**The calculated maximum shift of a host atom and outward shift of the neighbours of a set of tin vacancies**

For each of 11 tin vacancies, the table gives the maximum shift of a host atom and outward shift of the neighbours, computed with PET-OMat-S+D3(BJ) using the UPET 0.3.1 code.

| crystal | crystal structure | defect | max. shift of a host atom (Å) | mean outward shift of neighbours (Å) |
|---|---|---|---|---|
| Si2GeSn3N8 | Pm | Sn vacancy (site 2 of 3), cell of 27 atoms | 0.285 | 0.03 |
| CdSnCl6 | – | Sn vacancy, sheet, cell of 31 atoms | 0.451 | -0.27 |
| SnC | P6_3mc | Sn vacancy (site 1 of 3), cell of 35 atoms | 0.200 | 0.19 |
| TiSn2Se6 | P-3m1 | Sn vacancy, cell of 35 atoms | 1.062 | -0.07 |
| TiSn3Se4S4 | P3m1 | Sn vacancy (site 1 of 3), cell of 47 atoms | 1.042 | -0.05 |
| NaSnSb | P6_3mc | Sn vacancy, cell of 23 atoms | 0.614 | -0.53 |
| Sn2SeS3 | Pm | Sn vacancy (next to 4 S and 2 Se), cell of 23 atoms | 1.857 | -0.14 |
| GeSnO4 | Pmn2_1 | Sn vacancy, cell of 23 atoms | 0.190 | 0.04 |
| CdSnO3 | R32 | Sn vacancy, cell of 29 atoms | 0.237 | 0.19 |
| SnO2 | P4_2/mnm | Sn vacancy, cell of 23 atoms | 0.073 | 0.06 |
| SiGe3Sn2N8 | R3m | Sn vacancy (6-fold site), cell of 27 atoms | 0.117 | 0.02 |

A larger outward shift of the neighbours tends to go with a smaller maximum shift of a host atom in this table. The comparison of the Sn vacancy in CdSnO3 with the Sn vacancy in SiGe3Sn2N8 goes against the trend. With 0.19 Å to 0.02 Å, the Sn vacancy in CdSnO3 has the larger outward shift of the neighbours, but with 0.237 Å to 0.117 Å, its maximum shift of a host atom is the larger of the two. Among the 3 crystals that contain selenium, the mean maximum shift of a host atom comes to 1.320 Å, whereas the other crystals average 0.271 Å. The Sn vacancy in Sn2SeS3 has the largest maximum shift of a host atom in the table, 1.857 Å, and the Sn vacancy in SnO2 the smallest maximum shift of a host atom, 0.073 Å.